## Computed density and formation energy, crystals of space group I-4m2 that contain tellurium

Calculated density and formation energy for 9 crystals of space group I-4m2 that contain tellurium are tabulated here. Method: r2SCAN, program: VASP 6.6.1. Calculations like these leave open whether each crystal can be made. A few have never existed outside of paper.

| crystal | density (g/cm³) | formation energy (eV/atom) |
|---|---|---|
| Zn5TeS4 | 4.569 | -0.8589 |
| Zn5TeSe2S2 | 4.998 | -0.8144 |
| Cd5TeSe2S2 | 5.290 | -0.7158 |
| BeCd2Te2Se | 5.470 | -0.5505 |
| MgHg2Te3 | 6.405 | -0.4719 |
| CdHg4Te5 | 7.254 | -0.2631 |
| Hg5TeSe2S2 | 7.661 | -0.1994 |
| SnBiSbTe4 | 6.538 | -0.1014 |
| GeBiSbTe4 | 6.591 | -0.0173 |

The density is highest for Hg5TeSe2S2 and lowest for Zn5TeS4, at 7.661 g/cm³ and 4.569 g/cm³. As a rule, though not without exceptions, a crystal with a higher formation energy also has a higher density. Not every pair follows this. For SnBiSbTe4 the formation energy is -0.1014 eV/atom, for CdHg4Te5 it is -0.2631 eV/atom, yet the density of SnBiSbTe4, at 6.538 g/cm³, is lower than the 7.254 g/cm³ of CdHg4Te5. Mean density: 7.107 g/cm³ for the 3 crystals that contain mercury, 5.576 g/cm³ for the rest.